## Defect formation energy, outward shift of the neighbours and maximum shift of a host atom across point defects in crystals that contain platinum

So what we're looking at is defect formation energy, outward shift of the neighbours and maximum shift of a host atom for 16 point defects in crystals that contain platinum, all calculated with PBE in the unnamed plane-wave code.

```
crystal       crystal structure                                                                defect  defect formation energy (eV)  mean outward shift of neighbours (Å)  max. shift of a host atom (Å)
ZrPt3Si4                     Pm                     Pt-on-Si antisite (site 4 of 4), cell of 32 atoms                          0.05                                  0.08                          0.410
Pt4SiGe                    Cmmm                                   Pt-on-Si antisite, cell of 24 atoms                          3.07                                  0.12                          0.336
Ni3Pt5Si6Ge2                 Pm                            Ni vacancy (site 2 of 3), cell of 31 atoms                          1.44                                 -0.05                          0.298
Al3CuPt                    P3m1  Pt vacancy, +2% biaxial strain in the (0001) plane, cell of 44 atoms                          3.11                                 -0.08                          0.224
Ni2PdPtSi4                   Pm                                   Si-on-Pt antisite, cell of 32 atoms                          2.97                                  0.00                          0.205
TiPtSn             half-Heusler                                          Pt vacancy, cell of 23 atoms                          3.47                                 -0.10                          0.186
PtSn2Se3S3                    –      S-on-Sn antisite (next to 3 S and 3 Se), sheet, cell of 27 atoms                          2.45                                 -0.09                          0.180
NiPtSi2                  Pmn2_1                                          Ni vacancy, cell of 31 atoms                          1.78                                 -0.04                          0.131
GaPt                      P2_13                                          Ga vacancy, cell of 31 atoms                          1.92                                  0.02                          0.115
TiPtSi                     Pnma                                          Ti vacancy, cell of 23 atoms                          2.97                                 -0.02                          0.114
Au3Pt5                   I4/mmm                  Au vacancy (next to 4 Au and 8 Pt), cell of 31 atoms                          0.58                                 -0.06                          0.113
Al5NiPt2Ru2                P4mm            Pt vacancy (next to 8 Al, 5 Pt and 1 Ru), cell of 39 atoms                          1.71                                 -0.04                          0.098
Al3Pt2                    P-3m1                                          Pt vacancy, cell of 44 atoms                          0.55                                 -0.02                          0.091
TiPt8                    I4/mmm                 Pt vacancy (next to 11 Pt and 1 Ti), cell of 26 atoms                          1.39                                 -0.05                          0.076
PtRu2                      Immm                                          Ru vacancy, cell of 26 atoms                          2.42                                  0.01                          0.076
Cu3AgPt                     R3m                                   Pt-on-Ag antisite, cell of 35 atoms                         -0.17                                 -0.02                          0.047
```

For outward shift of the neighbours and defect formation energy, there's no clear pattern across the table. Take the 6 crystals that contain silicon. Their mean outward shift of the neighbours is 0.01 Å. For the remaining crystals it's -0.04 Å.